# Calculated band gaps for crystals of space group P3_121

Here are 6 crystals of space group P3_121 with their band gaps, calculated with PBEsol using FLEUR. Unlike the other columns, the mean atomic mass is simply worked out from the formula.

```json
[
  {"crystal": "BeF2", "mean atomic mass (u)": 15.7, "band gap (eV)": 8.384},
  {"crystal": "SiO2", "mean atomic mass (u)": 20.0, "band gap (eV)": 5.702},
  {"crystal": "S", "mean atomic mass (u)": 32.1, "band gap (eV)": 1.917},
  {"crystal": "Se", "mean atomic mass (u)": 79.0, "band gap (eV)": 0.377},
  {"crystal": "Te", "mean atomic mass (u)": 127.6, "band gap (eV)": 0.000},
  {"crystal": "HgTe", "mean atomic mass (u)": 164.1, "band gap (eV)": 0.330}
]
```

Of all the crystals here, BeF2 has the largest band gap (8.384 eV) and Te the smallest (0.000 eV). There is a tendency for a higher mean atomic mass to come with a smaller band gap. Against this, HgTe has a higher mean atomic mass than Te (164.1 u against 127.6 u), while its band gap is larger: 0.330 eV against 0.000 eV.

Keep in mind that PBEsol tends to give band gaps smaller than those measured.